For this sheet I ran LDA calculations in Quantum ESPRESSO on 14 films with (11-20) faces. The table gives the resulting minimum direct gap and electron affinity. I took the crystal structures from earlier relaxations with PBEsol.

```
crystal,crystal structure,film,minimum direct gap (eV),electron affinity (eV)
ScTlSe2(11-20),R-3m,7.8 Å,1.5,3.8
Cd2SeS(11-20),P3m1,8.4 Å,1.6,4.6
Pb2TeS(11-20),R-3m,8.7 Å,1.1,3.9
NaYSO(11-20),P3m1,6.4 Å,2.7,2.4
LaYO3(11-20),P3m1,7.6 Å,3.2,1.6
ScInO3(11-20),R3c,10.8 Å,2.0,4.9
CdHg2Te3(11-20),P3m1,9.2 Å,0.7,4.5
MgTe(11-20),wurtzite,20.5 Å,2.4,3.6
ZnCd2Te2S(11-20),P3m1,8.6 Å,1.4,4.2
ZnGeAsP(11-20),R3m,7.8 Å,0.7,4.9
BN(11-20),wurtzite,5.1 Å,3.8,3.1
ZnS(11-20),wurtzite,9.5 Å,2.5,3.8
Cd2TeS(11-20),–,"8 Å, Te at the surface",1.7,4.1
Al2O3(11-20),R-3c,7.2 Å,3.2,4.1
```

I average the minimum direct gap separately: 2.8 eV for the 4 crystals that contain oxygen, and 1.7 eV for the rest. In most cases, the crystal with the larger electron affinity has the smaller minimum direct gap. Not every pair follows this. For ScInO3(11-20) the electron affinity is 4.9 eV and for Pb2TeS(11-20) it is 3.9 eV, so ScInO3(11-20) has the larger electron affinity, yet the minimum direct gap of ScInO3(11-20), 2.0 eV, is larger than that of Pb2TeS(11-20), 1.1 eV.